# Crystals that contain niobium: minimum direct gaps

For 10 crystals that contain niobium, the minimum direct gaps were calculated at the WC level using FLEUR. The results are collected in the following table. The geometries used here come from an earlier relaxation with PBEsol. The mean atomic mass column is derived from the formula of each crystal, not calculated.

```
crystal    structure  minimum direct gap (eV)  mean atomic mass (u)
LuNbO4          P2/c                      3.6                 55.31
LiNbO3           R3c                      3.5                 29.57
Nb2Cd2O7       Fd-3m                      2.3                 47.51
NbAlO4         P-4m2                      2.3                 30.65
ScNbO4          Cmmm                      2.2                 33.64
Na2TaNbO6     P4/mmm                      2.0                 41.58
Li4YNbN4        P2/m                      1.0                 26.56
Li4LaNbN4       P2/m                      0.9                 31.56
NbN           I4_1md                      0.7                 53.46
NbVAg2O6       Fm-3m                      0.4                 45.56
```

Plotting the mean atomic mass against the minimum direct gap for these entries gives no recognizable trend. The largest minimum direct gap in the table belongs to LuNbO4, with 3.6 eV. The smallest belongs to NbVAg2O6, with 0.4 eV.